### Computed work function and mean nearest-neighbour distance of films with (110) faces

The table lists 9 films with (110) faces together with their work function and mean nearest-neighbour distance. All values were calculated with r2SCAN in GPAW.

| crystal | crystal structure | film | work function (eV) | mean nearest-neighbour distance (Å) |
|---|---|---|---|---|
| CdO(110) | rock salt | 6.6 Å | 5.04 | 2.25 |
| TaVRu2(110) | P4/mmm | 6.2 Å | 4.70 | 2.58 |
| VWSi2Ge2(110) | P4/mmm | 9.1 Å | 4.22 | 2.54 |
| In2Ge(110) | antifluorite | 9.5 Å | 4.19 | 2.91 |
| TaP(110) | I4_1md | 7.1 Å | 4.13 | 2.46 |
| TiRhAs(110) | half-Heusler | 6.2 Å | 4.10 | 2.47 |
| ScRh(110) | CsCl type | 13.5 Å | 4.03 | 2.74 |
| Li(110) | bcc | 12.1 Å | 3.25 | 2.95 |
| YN(110) | rock salt | 5.1 Å | 2.74 | 2.37 |

Put the mean nearest-neighbour distance column next to the work function column and no pattern appears. In this set there is no clear link between them. The mean nearest-neighbour distance is largest for Li(110) (2.95 Å) and smallest for CdO(110) (2.25 Å).